Ionisation energy and electron affinity in a set of films with (100) faces

For 13 films with (100) faces, the ionisation energy and electron affinity were obtained from PBE calculations carried out with VASP, and the results are collected in the following table. The atomic positions and cell shapes had been optimized beforehand with PBEsol.

| crystal | crystal structure | film | ionisation energy (eV) | electron affinity (eV) |
|---|---|---|---|---|
| In3As2P(100) | Imm2 | 8.5 Å | 4.986 | 3.964 |
| Ge2Sb2Te5(100) | P-1 | 10.2 Å | 4.454 | 4.259 |
| Cd2Pb3Te5(100) | C2/m | 6.4 Å | 4.652 | 4.530 |
| ZrO2(100) | Pca2_1 | 5.3 Å | 7.311 | 3.492 |
| Sc2GeTe4(100) | I-4m2 | 11.7 Å | 4.780 | 4.293 |
| Al2GaInN4(100) | I-4 | 6.8 Å | 4.719 | 4.528 |
| NaLaCd4P4(100) | P2/m | 14.0 Å | 4.261 | 3.260 |
| IrSbTe(100) | Pca2_1 | 9.6 Å | 4.686 | 4.625 |
| Pb3Te2S(100) | I4/mmm | 4.5 Å | 4.698 | 3.589 |
| SrZnNF(100) | P4/nmm | 3.7 Å | 2.992 | 2.110 |
| Al2GaAs3(100) | I-4m2 | 10.1 Å | 5.179 | 4.437 |
| SiO2(100) | rutile | 10.5 Å | 8.598 | 3.880 |
| Li2ScInO4(100) | I-4m2 | 8.5 Å | 5.274 | 2.645 |

At the upper end of the range of ionisation energies stands SiO2(100) with 8.598 eV, and at the lower end SrZnNF(100) with 2.992 eV. The electron affinity and the ionisation energy show no evident connection across these crystals. Those 3 crystals in the table that contain oxygen average 7.061 eV in ionisation energy, while the others average 4.541 eV.